Films with (11-20) faces: band gap and electron affinity

The table lists the band gap and electron affinity of 11 films with (11-20) faces. All values were calculated with PBEsol in GPAW.

| crystal | crystal structure | film | band gap (eV) | electron affinity (eV) |
|---|---|---|---|---|
| In2CO(11-20) | P-6m2 | 3.9 Å | 0.2 | 4.63 |
| MgGeSe3(11-20) | R3c | 13.2 Å | 0.6 | 5.39 |
| SnPbTe2(11-20) | R-3m | 9.0 Å | 0.6 | 3.99 |
| GeSn(11-20) | R-3m | 6.5 Å, H-capped | 0.8 | 3.84 |
| AlInSe3(11-20) | R3c | 10.0 Å | 0.8 | 4.94 |
| KSr2AsI2(11-20) | P-6m2 | 4.5 Å | 1.2 | 2.32 |
| HgZnTe2(11-20) | R3m | 4.4 Å | 1.7 | 3.52 |
| GaCuSeS(11-20) | P3m1 | 3.9 Å | 1.7 | 3.69 |
| MgZn2Te3(11-20) | P3m1 | 4.4 Å | 2.5 | 3.04 |
| MgO(11-20) | wurtzite | 5.0 Å | 2.8 | 2.62 |
| LuF3(11-20) | P-3m1 | 5.8 Å | 5.8 | 1.69 |

- The electron affinity of MgGeSe3(11-20) is the largest in this set, at 5.39 eV. At the other end, LuF3(11-20) has an electron affinity of 1.69 eV.
- In this table, the electron affinity mostly falls as the band gap rises. A few crystals may depart from this.
- An example against the trend is AlInSe3(11-20). Its band gap of 0.8 eV exceeds the 0.6 eV of SnPbTe2(11-20). Its electron affinity of 4.94 eV is nonetheless larger than that of SnPbTe2(11-20), which is 3.99 eV.
- Splitting the table helps here. The 3 crystals that contain selenium average 4.67 eV in electron affinity, and the rest average 3.21 eV.